# Calculated surface energy and work function for films with (10-10) faces that contain bismuth

We calculated the surface energy and work function of 11 films with (10-10) faces that contain bismuth with PBE, using GPAW, and collected the results in the table below.

```
crystal,crystal structure,film,surface energy (J/m²),work function (eV)
NiBi(10-10),NiAs type,14.5 Å,0.66,4.1
PtBi2(10-10),P31m,11.6 Å,0.63,4.0
MnBi(10-10),NiAs type,11.2 Å,0.66,4.3
Li5Bi(10-10),R32,7.6 Å,0.37,2.9
Li3YBi2(10-10),P-3m1,4.0 Å,0.79,3.4
GaInBiI(10-10),P6_3mc,8.8 Å,0.14,4.5
NiPdBi2(10-10),P-3m1,7.4 Å,0.65,4.3
RhBi(10-10),NiAs type,7.2 Å,0.76,4.2
TlBiTe2(10-10),R-3m,4.0 Å,0.32,4.8
PdBi(10-10),NiAs type,11.2 Å,0.71,4.2
In2Bi(10-10),P6_3/mmc,9.5 Å,0.31,3.9
```

Within this set of crystals, the work function showed no clear dependence on the surface energy. The work function ranged from 2.9 eV for Li5Bi(10-10) to 4.8 eV for TlBiTe2(10-10).